**Sheets that contain iodine: maximum atomic spin moment, layer spacing and mean nearest-neighbour distance**

Here we have 7 sheets that contain iodine, and for each one the maximum atomic spin moment, layer spacing and mean nearest-neighbour distance were calculated with PBE+D3(BJ), using VASP.

```
crystal                   form  max. spin moment of an atom (μB)  layer spacing (Å)  mean nearest-neighbour distance (Å)
Ni3CuI8               2 layers                             1.161              6.441                               2.6996
LaCeTeI2              2 layers                             1.066             10.955                               3.1662
MnPbI2Cl2             2 layers                             4.429              6.446                               2.7478
NiICl                 3 layers                             1.314              6.061                               2.5317
NiI2                  3 layers                             1.229              6.472                               2.7125
CaNiPI                3 layers                             0.320              7.329                               2.6217
Ce2TeI2    parallel, I over Te                             1.035             10.924                               3.1455
```

LaCeTeI2 comes out with the largest mean nearest-neighbour distance in the table, 3.1662 Å, while NiICl has the smallest, 2.5317 Å. There is a tendency here: where the layer spacing is larger, the mean nearest-neighbour distance is usually larger too. Compare CaNiPI with MnPbI2Cl2. The layer spacing is larger for CaNiPI (7.329 Å against 6.446 Å), but the mean nearest-neighbour distance of CaNiPI is smaller (2.6217 Å against 2.7478 Å).